The table below gives the elastic constant C13, elastic constant C11, Young's modulus and bulk modulus of 8 crystals of three elements. All values were calculated with HSE12s in the unnamed plane-wave code.

```json
[
  {"crystal": "HfTaGe", "structure": "I4/mmm", "C13 (GPa)": 101.75, "C11 (GPa)": 224.8, "Young's modulus (GPa)": 213.9, "bulk modulus (GPa)": 170.8},
  {"crystal": "Sr2Ti2O5", "structure": "P4/mmm", "C13 (GPa)": 81.10, "C11 (GPa)": 360.6, "Young's modulus (GPa)": 189.9, "bulk modulus (GPa)": 152.9},
  {"crystal": "TaNbGe", "structure": "I4/mmm", "C13 (GPa)": 129.52, "C11 (GPa)": 226.3, "Young's modulus (GPa)": 172.4, "bulk modulus (GPa)": 193.3},
  {"crystal": "LaZnSi", "structure": "P6_3/mmc", "C13 (GPa)": 41.14, "C11 (GPa)": 178.4, "Young's modulus (GPa)": 147.5, "bulk modulus (GPa)": 79.0},
  {"crystal": "Ti2Pb2O5", "structure": "P4/mmm", "C13 (GPa)": 56.69, "C11 (GPa)": 309.2, "Young's modulus (GPa)": 127.2, "bulk modulus (GPa)": 107.3},
  {"crystal": "SrIrAs", "structure": "P6_3/mmc", "C13 (GPa)": 39.76, "C11 (GPa)": 199.1, "Young's modulus (GPa)": 95.1, "bulk modulus (GPa)": 92.3},
  {"crystal": "ScAgS2", "structure": "P-42_1m", "C13 (GPa)": 56.67, "C11 (GPa)": 115.2, "Young's modulus (GPa)": 91.1, "bulk modulus (GPa)": 74.2},
  {"crystal": "YAgS2", "structure": "P-42_1m", "C13 (GPa)": 48.45, "C11 (GPa)": 111.2, "Young's modulus (GPa)": 85.8, "bulk modulus (GPa)": 69.6}
]
```

On the whole, a higher bulk modulus goes together with a higher Young's modulus in this table. The tendency does not hold for TaNbGe and HfTaGe. With 193.3 GPa against 170.8 GPa, TaNbGe has the higher bulk modulus, but with 172.4 GPa against 213.9 GPa, its Young's modulus is lower. Of the crystals in the table, HfTaGe has the highest Young's modulus (213.9 GPa) and YAgS2 the lowest (85.8 GPa).